Values of density and volume per atom in crystals that contain bismuth

The table lists the density and volume per atom of 8 crystals that contain bismuth, calculated with CHGNet 0.3.0+D3(BJ) in the chgnet package. Mean atomic masses in the table follow from the formulas and are not outputs of the calculations.

```
crystal               density (g/cm³)  volume per atom (Å³)  mean atomic mass (u)
Bi2TeI (R-3m)                    7.80                  35.8                168.12
BiSbTe3 (C2/m)                   7.26                  32.7                142.71
MnBi2Te4 (R-3m)                  7.73                  30.2                140.47
YPdBi (half-Heusler)             9.16                  24.4                134.77
BiSbS2I2 (Pmc2_1)                6.20                  29.0                108.11
Bi2S3 (R-3m)                     6.79                  25.2                102.83
Bi2O3 (Fd-3m)                    8.81                  17.6                 93.19
LaAl2BiO6 (R32)                  7.60                  10.9                 49.78
```

On the whole, the volume per atom increases with the mean atomic mass, though the trend admits exceptions. One departure from the trend concerns YPdBi and BiSbS2I2. The mean atomic mass is 134.77 u for YPdBi and 108.11 u for BiSbS2I2, while the volume per atom is 24.4 Å³ and 29.0 Å³ respectively, so the volume per atom of YPdBi is smaller. Averaged over the 3 crystals that contain tellurium, the volume per atom is 32.9 Å³, compared with 21.4 Å³ for the remaining entries. Of all entries, the largest volume per atom belongs to Bi2TeI (35.8 Å³) and the smallest volume per atom to LaAl2BiO6 (10.9 Å³).